The table holds calculated mean nearest-neighbour distance, density of states near the Fermi level and density. It covers 17 crystals of three elements. The method is PBE+D3(BJ), and the program is VASP.

| crystal | mean nearest-neighbour distance (Å) | DOS within 0.2 eV of the Fermi level (states/eV per atom) | density (g/cm³) |
|---|---|---|---|
| VBiSe4 (P3m1) | 2.695 | 0.78 | 6.85 |
| TiTeS (P-6m2) | 2.607 | 0.77 | 5.38 |
| WAsI (P-6m2) | 2.674 | 0.76 | 10.34 |
| MoAsF (P-6m2) | 2.452 | 0.75 | 6.80 |
| V2TeS3 (P3m1) | 2.400 | 0.60 | 4.97 |
| HgBiO2 (R-3m) | 2.307 | 0.56 | 9.33 |
| LiGaSe2 (P-6m2) | 2.441 | 0.48 | 4.06 |
| VSnS4 (P-6m2) | 2.484 | 0.47 | 4.36 |
| NbSnS4 (P2/m) | 2.492 | 0.44 | 4.47 |
| MgCuO2 (Amm2) | 2.015 | 0.40 | 4.90 |
| Al2Bi2Te3 (R-3m) | 2.850 | 0.27 | 7.14 |
| Zn2Ga2Se5 (P-3m1) | 2.573 | 0.26 | 6.12 |
| Ta2PbS6 (C2/m) | 2.521 | 0.24 | 7.08 |
| CuBiH4 (Cmmm) | 1.771 | 0.22 | 6.98 |
| InSbSe3 (C2/m) | 2.766 | 0.20 | 6.15 |
| ZnGeO3 (R3m) | 1.932 | 0.15 | 5.20 |
| NaAlSi (P4/nmm) | 2.715 | 0.14 | 2.17 |

The density of states near the Fermi level does not follow the density in any clear way here. The density ranges from 2.17 g/cm³ for NaAlSi to 10.34 g/cm³ for WAsI. Compare VBiSe4 with CuBiH4. Their densities nearly match, at 6.85 g/cm³ and 6.98 g/cm³. Their densities of states near the Fermi level do not, at 0.78 states/eV per atom and 0.22 states/eV per atom. The 4 crystals that contain bismuth have a mean density of 7.58 g/cm³. The others have a mean of 5.54 g/cm³.